Density and volume per atom of crystals of space group P4/nmm that contain hydrogen from calculation

We calculated the density and volume per atom of 7 crystals of space group P4/nmm that contain hydrogen with PET-OMat-S, using UPET, and collect the results in the table below. The column for the mean atomic mass contains values derived from the chemical formulae, not from the calculations.

| crystal | density (g/cm³) | volume per atom (Å³) | mean atomic mass (u) |
|---|---|---|---|
| SrHBr | 4.17 | 22.37 | 56.2 |
| SrHCl | 3.43 | 19.99 | 41.4 |
| LaHS | 5.29 | 17.99 | 57.3 |
| CaNiGeH | 4.66 | 15.36 | 43.1 |
| CaHF | 2.42 | 13.77 | 20.0 |
| LiTiPbH6 | 4.25 | 11.62 | 29.8 |
| LiScCoH5 | 2.90 | 8.28 | 14.5 |

In general, the volume per atom increases with the mean atomic mass, so that a higher mean atomic mass mostly goes along with a larger volume per atom. Comparing LaHS and SrHBr shows a deviation from this behaviour, since LaHS combines a higher mean atomic mass (57.3 u against 56.2 u) with a volume per atom that is smaller (17.99 Å³ against 22.37 Å³). The largest volume per atom in the table belongs to SrHBr (22.37 Å³) and the smallest volume per atom to LiScCoH5 (8.28 Å³).